# Crystals of three elements, calculated formation energy, maximum atomic spin moment and degree of spin polarisation near the Fermi level

The formation energy, maximum atomic spin moment and degree of spin polarisation near the Fermi level given here for 7 crystals of three elements come from rVV10 calculations in VASP 6.6.1.

\begin{tabular}{lrrr}
\hline
crystal & formation energy (eV/atom) & max. spin moment of an atom (μB) & degree of spin polarisation (\%) \\
\hline
MnGa2S4 (P-3m1) & -0.73 & 4.23 & 43.61 \\
MnPSe3 (C2/m) & -0.19 & 4.19 & 31.33 \\
CrGa2S4 (P-3m1) & -0.71 & 3.19 & 50.04 \\
ZnFeO2 (P4mm) & -1.02 & 2.86 & 59.56 \\
VMoCl6 (P-31m) & -1.24 & 1.61 & 78.68 \\
ReSn2S6 (P-3m1) & -0.37 & 0.83 & 51.17 \\
PtMoSe4 (P2/m) & -0.23 & 0.33 & 0.83 \\
\hline
\end{tabular}

As a rule, the formation energy is lower where the degree of spin polarisation near the Fermi level is higher. ReSn2S6 and MnGa2S4 run against the tendency. ReSn2S6 has the higher degree of spin polarisation near the Fermi level, 51.17 % against 43.61 %, yet the higher formation energy, -0.37 eV/atom against -0.73 eV/atom. The formation energy is highest for MnPSe3 and lowest for VMoCl6, at -0.19 eV/atom and -1.24 eV/atom.